This table gives the density of states near the Fermi level, defect formation energy and outward shift of the neighbours of 7 point defects in crystals that contain aluminium. The figures were calculated, using LDA within VASP 6.6.1.

<table>
<tr><th>crystal</th><th>crystal structure</th><th>defect</th><th>DOS within 0.4 eV of the Fermi level (states/eV per atom)</th><th>defect formation energy (eV)</th><th>mean outward shift of neighbours (Å)</th></tr>
<tr><td>ZrHfAl4C5</td><td>R3m</td><td>Hf-on-Al antisite (site 1 of 4), cell of 33 atoms</td><td>0.141</td><td>-0.5</td><td>0.07</td></tr>
<tr><td>Al5Ni2Cu2Pt</td><td>P3m1</td><td>Al-on-Cu antisite (next to 7 Al, 3 Cu and 1 Pt), cell of 30 atoms</td><td>0.279</td><td>-0.2</td><td>0.06</td></tr>
<tr><td>Hf2TiAlC4</td><td>Pmmm</td><td>Hf-on-Ti antisite, cell of 32 atoms</td><td>0.295</td><td>-0.3</td><td>0.06</td></tr>
<tr><td>TiTaAl4</td><td>Amm2</td><td>Ta vacancy, cell of 35 atoms</td><td>0.422</td><td>1.1</td><td>-0.03</td></tr>
<tr><td>Al2CoCu</td><td>P4/mmm</td><td>Cu-on-Al antisite, cell of 32 atoms</td><td>0.448</td><td>0.9</td><td>-0.01</td></tr>
<tr><td>AlIr</td><td>R-3m</td><td>Al vacancy, cell of 31 atoms</td><td>0.521</td><td>2.2</td><td>-0.03</td></tr>
<tr><td>AlRu3</td><td>Fm-3m</td><td>Al vacancy, cell of 31 atoms</td><td>1.179</td><td>3.0</td><td>-0.02</td></tr>
</table>

The defect formation energy and the outward shift of the neighbours tend to move in opposite directions: a higher defect formation energy mostly goes with a smaller outward shift of the neighbours. One case running against this is the Al vacancy in AlRu3, whose defect formation energy (3.0 eV) exceeds that of the Ta vacancy in TiTaAl4 (1.1 eV) while its outward shift of the neighbours (-0.02 Å) is larger than that of the Ta vacancy in TiTaAl4 (-0.03 Å). All defects considered here are neutral. Their energies are given for atoms exchanged with the pure elements.